## Computed net spin moment per atom and band gap across crystals of space group P-1

Calculations with PBE, carried out in CP2K, give the net spin moment per atom and band gap of the 7 crystals of space group P-1 listed below. Structural relaxation had already been done with PBEsol, and the calculations use those structures.

```
crystal	net moment per atom (μB)	band gap (eV)
LiMnO2	0.000	1.249
NaMn3CrO8	0.000	0.210
Li2NiW2O8	0.154	1.270
Ta2NiO6	0.222	1.284
Na2LiNi3O6	0.250	0.000
NaMnO2	0.000	1.621
V2CuO6	0.111	1.690
```

Close in band gap (1.249 eV and 1.270 eV), the crystals LiMnO2 and Li2NiW2O8 are far apart in net spin moment per atom, at 0.000 μB and 0.154 μB. Here, band gap and net spin moment per atom vary without any clear connection between them.

Whether all of these crystals can actually be made is not shown by calculations of this kind, and some of them exist only on paper.